Data on crystals of two elements: bulk modulus and Debye temperature

The table lists the bulk modulus and Debye temperature of 11 crystals of two elements, calculated with PBE in SIESTA 5.4.2.

| crystal | bulk modulus (GPa) | elastic Debye temperature (K) |
|---|---|---|
| CsI (CsCl type) | 15 | 122.0 |
| Li3In (Fm-3m) | 24 | 285.9 |
| InCd3 (Cu3Au type) | 41 | 114.5 |
| ZnTe (wurtzite) | 50 | 217.1 |
| Al3Ag (Cu3Au type) | 81 | 276.6 |
| Al3Cu (Cu3Au type) | 94 | 416.6 |
| Al2S3 (R-3c) | 96 | 562.8 |
| AlN (zinc blende) | 188 | 914.3 |
| Ni3Pt (Cu3Au type) | 193 | 377.4 |
| GaPt3 (Cu3Au type) | 205 | 278.0 |
| Ni3Si (Cu3Au type) | 223 | 567.9 |

A higher bulk modulus is, as a rule, accompanied by a higher Debye temperature. The tendency does not hold for GaPt3 and Al3Cu. Although the bulk modulus of GaPt3, 205 GPa, is higher than that of Al3Cu, 94 GPa, its Debye temperature of 278.0 K is lower than the 416.6 K of Al3Cu. Averaged over the 4 crystals that contain aluminium, the Debye temperature is 542.6 K. For the rest it is 280.4 K.